# Table of ionisation energy and minimum direct gap for films that contain fluorine

The table lists the ionisation energy and minimum direct gap of 7 films that contain fluorine, calculated with PBEsol in CP2K. The geometries were taken from a prior relaxation with r2SCAN.

| crystal | crystal structure | film | ionisation energy (eV) | minimum direct gap (eV) |
|---|---|---|---|---|
| BaCdSbF(100) | P4/nmm | 4.6 Å | 3.5 | 0.67 |
| BaCdAsF(100) | P4/nmm | 4.4 Å | 3.7 | 0.81 |
| Ca2SF2(11-20) | P-3m1 | 9.7 Å | 4.7 | 3.07 |
| RbSrCO3F(11-20) | P-6m2 | 5.3 Å | 5.1 | 3.53 |
| CsKF2(110) | P4/mmm | 5.7 Å | 5.1 | 4.48 |
| BaClF(100) | P4/nmm | 10.9 Å | 6.1 | 4.97 |
| SrF2(111) | fluorite | 13.2 Å | 7.8 | 6.60 |

SrF2(111) has the largest minimum direct gap in the table, 6.60 eV. The smallest is that of BaCdSbF(100), 0.67 eV. A larger minimum direct gap mostly goes with a higher ionisation energy in these crystals. Within the table, the 3 crystals that contain barium show a mean minimum direct gap of 2.15 eV, compared with 4.42 eV for those that do not.